For 7 crystals that contain titanium I computed the volume per atom and electron mean free path at 300 K with PBEsol in the unnamed code, and the results are collected in the table below.

```
crystal   structure  volume per atom (Å³)  electron mean free path at 300 K (nm)
Ti3WC4       I4/mmm                 9.901                                   6.17
Hf3TiN4      P4/mmm                10.972                                   4.20
TiCoSi        P-62m                12.564                                   2.03
TiNbAlC       P-3m1                13.994                                  12.58
TiNbSiGe       Cmm2                15.474                                   3.66
Ti2AlMo     Heusler                15.537                                   3.55
Ti2Ge         P-62m                15.873                                   7.18
```

Looking at the volume per atom, the extremes are Ti2Ge at 15.873 Å³ and Ti3WC4 at 9.901 Å³. The electron mean free path at 300 K does not follow the volume per atom in any clear way in this set.